With r2SCAN+rVV10 in the unnamed plane-wave code, the maximum atomic spin moments were calculated for 7 crystals of space group P6_3/mmc, and the table collects the results. No calculation is needed for the mean atomic mass, which follows from the formula.

| crystal | max. spin moment of an atom (μB) | mean atomic mass (u) |
|---|---|---|
| VS2 | 0.962 | 38.4 |
| RbFeCl3 | 3.538 | 49.5 |
| Rb3Cr2Cl9 | 2.635 | 48.5 |
| VTe2 | 1.267 | 102.0 |
| VSe2 | 1.105 | 69.6 |
| Cr2AlN | 2.095 | 36.2 |
| Rb3Mo2Cl9 | 1.323 | 54.8 |

No evident pattern links the maximum atomic spin moment to the mean atomic mass among these crystals. The maximum atomic spin moment increases at each step of the series VS2 0.962 μB, VSe2 1.105 μB, VTe2 1.267 μB, where a single element moves down its group.